None of the values in this table are measured. The density of states near the Fermi level and work function of these 11 films that contain germanium come from PW91 calculations carried out in SIESTA. The crystal structures were relaxed beforehand with a different method, PBEsol.

| crystal | crystal structure | film | DOS within 0.2 eV of the Fermi level (states/eV per atom) | work function (eV) |
|---|---|---|---|---|
| Pd2SiGe(100) | P2_1 | 14.8 Å | 0.35 | 4.507 |
| PdPtSiGe(010) | Pmc2_1 | 6.1 Å | 0.42 | 4.209 |
| NiPtGe2(010) | Pmc2_1 | 17.9 Å | 0.43 | 4.544 |
| MoGe2(001) | Pnma | 8.5 Å | 0.49 | 3.728 |
| GeSb2Te4(10-11) | R-3m | 3.7 Å | 0.50 | 4.836 |
| NiPtSiGe(100) | Pmn2_1 | 3.5 Å | 0.65 | 4.794 |
| LaNi2Ge2(100) | I4/mmm | 8.3 Å | 0.67 | 3.706 |
| Ni2Ge(11-20) | P6_3/mmc | 6.0 Å | 0.71 | 4.709 |
| MnRh2Ge(110) | Heusler | 6.4 Å | 0.72 | 4.421 |
| WMoSi3Ge(110) | P4mm | 4.6 Å | 0.74 | 4.388 |
| FeGe(001) | P2_13 | 6.9 Å | 0.79 | 4.296 |

Of all the crystals listed, GeSb2Te4(10-11) has the largest work function (4.836 eV) and LaNi2Ge2(100) the smallest (3.706 eV). For this set of crystals, density of states near the Fermi level and work function appear to be unrelated.